Formation energy and mean nearest-neighbour distance for a set of crystals that contain titanium

Below are formation energy and mean nearest-neighbour distance for 11 crystals that contain titanium, as obtained from calculations with PBEsol in Quantum ESPRESSO. Mean atomic masses are derived from the formulas, not from the calculations.

| crystal | formation energy (eV/atom) | mean atomic mass (u) | mean nearest-neighbour distance (Å) |
|---|---|---|---|
| SrCaTi2O6 (P4/mmm) | -3.24 | 32 | 2.0865 |
| TiTa (I4_1/amd) | 0.06 | 114 | 2.8079 |
| SrTiZnNi2 (Amm2) | 0.01 | 64 | 2.4753 |
| TiWCN (Cm) | -0.79 | 64 | 2.1019 |
| ZrTiNbN3 (Imm2) | -1.69 | 46 | 2.1558 |
| HfTiC2 (I4_1/amd) | -0.91 | 63 | 2.1984 |
| HfTi4V2N7 (R3m) | -1.72 | 41 | 2.0951 |
| Hf2TiB6 (R-3m) | -1.07 | 52 | 1.9971 |
| CaTiO3 (I4/mcm) | -3.26 | 27 | 2.0351 |
| CsK3Ti2Ag4Te8 (Amm2) | -0.67 | 100 | 2.8951 |
| HfTi3O8 (Cm) | -3.25 | 38 | 1.8759 |

A larger mean nearest-neighbour distance mostly goes with a higher formation energy in this table. SrCaTi2O6 and Hf2TiB6 do not follow this tendency. SrCaTi2O6 has the larger mean nearest-neighbour distance (2.0865 Å against 1.9971 Å), but its formation energy is lower (-3.24 eV/atom against -1.07 eV/atom). CsK3Ti2Ag4Te8 has the largest mean nearest-neighbour distance, at 2.8951 Å. HfTi3O8 has the smallest, at 1.8759 Å. The mean nearest-neighbour distance of Hf2TiB6 (1.9971 Å) is close to that of CaTiO3 (2.0351 Å), while their formation energies are -1.07 eV/atom and -3.26 eV/atom.